Listed here are 15 films that contain lead together with their ionisation energy and minimum direct gap. The calculations used PBEsol as implemented in VASP 6.6.1.

| crystal | crystal structure | film | ionisation energy (eV) | minimum direct gap (eV) |
|---|---|---|---|---|
| Pb3TeSe2(110) | P2/m | 3.8 Å | 4.3 | 0.26 |
| Sn4PbSe5(100) | I4/mmm | 4.2 Å | 4.7 | 1.37 |
| Pb4TeSe2S(100) | I4/mmm | 12.3 Å | 4.3 | 0.63 |
| SnPbTeSe(100) | P4/nmm | 4.4 Å | 4.6 | 1.18 |
| Pb4Te2SeS(010) | C2/m | 4.4 Å | 4.8 | 1.38 |
| Sn2PbO3(010) | P2_1/m | 5.9 Å | 4.5 | 1.41 |
| SrHf2PbO6(100) | I-42m | 11.4 Å | 5.7 | 2.96 |
| SnPb2TeSe2(010) | Imm2 | 6.2 Å | 4.2 | 0.88 |
| CdPbSeS(11-20) | R3m | 6.0 Å | 5.0 | 1.81 |
| CdPb3Te4(11-20) | R-3m | 9.0 Å | 4.8 | 0.91 |
| Sn2Pb3Te3Se2(010) | Imm2 | 9.4 Å | 4.2 | 0.52 |
| MgSnPbSe3(11-20) | P3m1 | 8.3 Å | 4.8 | 1.35 |
| Sn2PbS3(11-20) | P-3m1 | 8.2 Å | 4.4 | 0.99 |
| WPbS4(001) | I4_1/a | 15.5 Å | 6.0 | 0.93 |
| CdPb4Te4S(11-20) | R3m | 6.6 Å | 4.5 | 0.34 |

Of all entries, SrHf2PbO6(100) has the largest minimum direct gap (2.96 eV) and Pb3TeSe2(110) the smallest (0.26 eV). Crystals with a higher ionisation energy mostly have a larger minimum direct gap as well. WPbS4(001) and Sn2PbO3(010) go against this: WPbS4(001) has the higher ionisation energy of the two (6.0 eV against 4.5 eV), yet its minimum direct gap is smaller, 0.93 eV against 1.41 eV. Another case runs against the tendency. The ionisation energy of CdPb3Te4(11-20) (4.8 eV) is higher than that of SnPbTeSe(100) (4.6 eV), whereas the minimum direct gap of CdPb3Te4(11-20) (0.91 eV) is smaller than the minimum direct gap of SnPbTeSe(100) (1.18 eV). Averaged over the 8 crystals that contain tellurium, the minimum direct gap is 0.76 eV. The remaining crystals average 1.55 eV.